## Computed density, formation energy and mean nearest-neighbour distance of crystals that contain indium

For 9 crystals that contain indium, the density, formation energy and mean nearest-neighbour distance were computed with UPET using PET-MAD-S 1.6. The values are collected in the table below. The mean atomic mass is not a calculated result. It follows directly from the chemical formula.

```
crystal,structure,mean atomic mass (u),density (g/cm³),formation energy (eV/atom),mean nearest-neighbour distance (Å)
InAu3,Cu3Au type,176,15.78,-0.1002,2.97
Li4InAgSn2,R-3m,61,5.58,-0.3287,2.81
InSi,rock salt,71,5.40,0.4598,2.80
Zn2In3CdPt2,I4mm,122,11.16,-0.2109,2.77
AlInPt,half-Heusler,112,9.48,-0.6963,2.68
InPd2As,Pmn2_1,101,9.46,-0.4794,2.59
GaIn2As3,P3m1,87,5.46,-0.3767,2.55
AlIn2SbP2,P3m1,73,4.58,-0.3387,2.51
LaScInN3,I4mm,57,6.52,-1.1340,2.22
```

Where the mean nearest-neighbour distance is larger, the formation energy is usually higher too. The tendency is not without exceptions. Thus AlInPt has a larger mean nearest-neighbour distance than AlIn2SbP2 (2.68 Å against 2.51 Å), yet its formation energy is lower: -0.6963 eV/atom compared with -0.3387 eV/atom. A close match in mean nearest-neighbour distance does not guarantee a similar formation energy. For InSi and Zn2In3CdPt2, the mean nearest-neighbour distance is 2.80 Å and 2.77 Å, whereas the formation energy is 0.4598 eV/atom and -0.2109 eV/atom.